# Computed maximum shift of a host atom, gap between filled and empty levels and defect formation energy across lead interstitials

I run PBEsol calculations in the unnamed plane-wave code for 6 lead interstitials, and the table shows the resulting maximum shift of a host atom, gap between filled and empty levels and defect formation energy.

```
crystal      crystal structure                             defect  max. shift of a host atom (Å)  gap between filled and empty levels (eV)  defect formation energy (eV)
Pb7Te5S2                  R-3m  Pb interstitial, cell of 43 atoms                            1.2                                       0.0                         2.383
Pb7Se2S5                  C2/m  Pb interstitial, cell of 29 atoms                            1.5                                       0.0                         2.690
MgZr2PbS6                 Pmm2  Pb interstitial, cell of 31 atoms                            0.5                                       0.4                         0.225
Sn2Pb5Se3S4               Imm2  Pb interstitial, cell of 29 atoms                            1.0                                       0.2                         2.264
HfTiPb2O6                 Pmm2  Pb interstitial, cell of 31 atoms                            1.0                                       0.1                         6.509
Pb4TeSe3                  Cmmm  Pb interstitial, cell of 33 atoms                            1.4                                       0.0                         2.465
```

The maximum shift of a host atom and the gap between filled and empty levels mostly run against each other. A larger maximum shift of a host atom usually comes with a smaller gap between filled and empty levels.

These are neutral defects, and the energies count atoms as exchanged with the pure elements.